Calculated work function and density of states near the Fermi level in films with (0001) faces

Here 9 films with (0001) faces are listed with work function and density of states near the Fermi level. These values were calculated in VASP 6.6.1 with PBEsol.

| crystal | crystal structure | film | work function (eV) | DOS within 0.2 eV of the Fermi level (states/eV per atom) |
|---|---|---|---|---|
| IrRu2(0001) | – | 13 Å, Ru at the surface | 5.3 | 1.2 |
| CoNi2(0001) | – | 12 Å, Co at the surface | 5.3 | 1.5 |
| Ni(0001) | hcp | 12.1 Å | 5.2 | 2.0 |
| MgNi4S6(0001) | R-3 | 10.7 Å | 5.1 | 0.8 |
| Te5Se2(0001) | – | 14 Å, Se at the surface | 5.0 | 0.4 |
| Cu(0001) | hcp | 16.5 Å | 4.9 | 0.3 |
| LaCd2Au9(0001) | – | 7 Å, Cd at the surface | 4.7 | 0.3 |
| Li2Mg(0001) | – | 15 Å, Mg at the surface | 3.9 | 0.5 |
| Na(0001) | hcp | 12.4 Å | 3.0 | 0.5 |

- The mean density of states near the Fermi level is 1.4 states/eV per atom for crystals that contain nickel. There are 3 of them. The remaining crystals average 0.5 states/eV per atom.
- A higher density of states near the Fermi level mostly goes with a larger work function. This is a tendency, not a strict rule.
- Compare Na(0001) with Cu(0001). The density of states near the Fermi level of Na(0001) is higher: 0.5 states/eV per atom against 0.3 states/eV per atom. The work function of Na(0001) is smaller: 3.0 eV against 4.9 eV.